The following table contains 11 crystals of space group C2/c. For each, the static permittivity, maximum zone-centre phonon frequency without LO shift and band gap were computed with PBEsol in VASP.

| crystal | static relative permittivity | max. phonon at Γ, no LO shift (cm⁻¹) | band gap (eV) |
|---|---|---|---|
| Li2CO3 | 5 | 1480.3 | 5.014 |
| Al2O3 | 7 | 871.3 | 4.578 |
| Si2SnO6 | 7 | 1094.9 | 3.228 |
| CaC2 | 9 | 1877.9 | 1.714 |
| BaS2 | 10 | 453.3 | 1.488 |
| LuTaO4 | 20 | 809.5 | 3.893 |
| YNbO4 | 20 | 800.6 | 3.548 |
| Li2HfO3 | 24 | 747.1 | 4.336 |
| Li2ZrO3 | 28 | 722.9 | 3.860 |
| AsO2 | 29 | 785.9 | 2.051 |
| Li2TiO3 | 104 | 703.5 | 2.458 |

No crystal in the table exceeds the static permittivity of Li2TiO3, which is 104, and none falls below that of Li2CO3, which is 5. In general, the static permittivity is lower where the maximum zone-centre phonon frequency without LO shift is higher, with some exceptions. One departure from the trend concerns AsO2 and BaS2. With a maximum zone-centre phonon frequency without LO shift of 785.9 cm⁻¹, AsO2 lies above BaS2 at 453.3 cm⁻¹, but its static permittivity, 29, is higher than that of BaS2, 10. The 4 crystals that contain lithium have a mean static permittivity of 40, compared with 15 for the remaining ones. The static permittivity decreases monotonically in the series Li2TiO3 104, Li2ZrO3 28, Li2HfO3 24, where only one element varies, down a group of the periodic table. Calculations with PBEsol commonly underestimate band gaps relative to measurement.